## Table of calculated net spin moments per atom for crystals of four elements

For 20 crystals of four elements, the net spin moments per atom were calculated with RPBE using VASP. The results are collected in the following table. The atomic positions and cell parameters were fixed at the result of a preceding relaxation with PBEsol. The mean atomic mass is obtained from the composition and does not depend on the calculations.

```
crystal	structure	mean atomic mass (u)	net moment per atom (μB)
FeCoNiPt	Pmmm	92.14	1.40
Zr2HfTaFe8	P3m1	82.39	0.92
Mn3Ni2AgP3	Amm2	53.67	0.74
TiNi4PbO8	F-43m	44.13	0.57
TiNi4GeO8	F-43m	34.52	0.57
Ca3Ce3CdPb	R-3m	107.53	0.49
CsTiICl2	P4/mmm	75.72	0.40
CsTiI2Cl	P4/mmm	94.01	0.40
MnCo4W3P4	Pm	80.51	0.30
CrSbAsO6	P312	38.30	0.27
Fe4WTeO12	Cmmm	40.38	0.25
Na2LiNi3O6	P-1	27.08	0.25
AlIn3Co2Ni2	I4mm	75.84	0.18
KBaFe4As4	C2/m	69.95	0.17
AlInCoNi	I4/mmm	64.86	0.17
Ti2NbVO8	Cmm2	30.63	0.17
HfCoNiSi2	I-4m2	70.46	0.14
Sr2IrS2O2	I4/mmm	66.23	0.13
MnFeCoNi	Pmm2	57.10	0.00
MnFeCoPt	Pmm2	91.20	0.00
```

For the crystals listed, the mean atomic mass gives no reliable indication of the net spin moment per atom. For FeCoNiPt and MnFeCoPt, the mean atomic mass values of 92.14 u and 91.20 u are nearly equal, whereas the net spin moment per atom values of 1.40 μB and 0.00 μB are not.